Films that contain indium: surface energy, ionisation energy and band gap

Calculations with LDA in VASP gave the surface energy, ionisation energy and band gap of 12 films that contain indium. The table below shows the results.

```
crystal,crystal structure,film,surface energy (J/m²),ionisation energy (eV),band gap (eV)
ScInO3(10-11),R-3,13.2 Å,1.90,6.41,2.38
AlInO3(11-20),R3c,7.7 Å,1.59,6.86,1.84
InTlSe2(101),I4/mcm,5.1 Å,0.31,5.49,1.59
Ga2InAs3(100),Imm2,4.1 Å,0.61,5.34,1.44
Al2Ga2InAs5(010),Imm2,4.0 Å,0.67,5.43,1.37
InAlN2(11-20),P3m1,9.8 Å,1.64,5.56,1.07
GaInSb2(11-20),R3m,4.4 Å,0.48,5.01,0.97
InTlTe2(101),I4/mcm,5.4 Å,0.29,5.09,0.86
Ga2In2As3P(11-20),R3m,10.2 Å,0.65,5.14,0.72
Y2ScInN4(11-20),R-3m,8.3 Å,2.44,3.66,0.61
In3AsP2(11-20),P3m1,6.3 Å,0.76,5.28,0.39
AlGa2In2As5(010),Cm,6.1 Å,0.77,5.23,0.20
```

ScInO3(10-11) has the largest band gap in the table (2.38 eV). The smallest belongs to AlGa2In2As5(010) (0.20 eV). The table shows a tendency. The larger the band gap, the higher the ionisation energy, in most cases.

The tendency does not hold for GaInSb2(11-20) and In3AsP2(11-20). The band gap of GaInSb2(11-20) is larger: 0.97 eV against 0.39 eV. But its ionisation energy is lower: 5.01 eV against 5.28 eV. Ga2InAs3(100) and InAlN2(11-20) likewise depart from the pattern. Although Ga2InAs3(100) has a larger band gap (1.44 eV versus 1.07 eV), its ionisation energy is lower (5.34 eV versus 5.56 eV).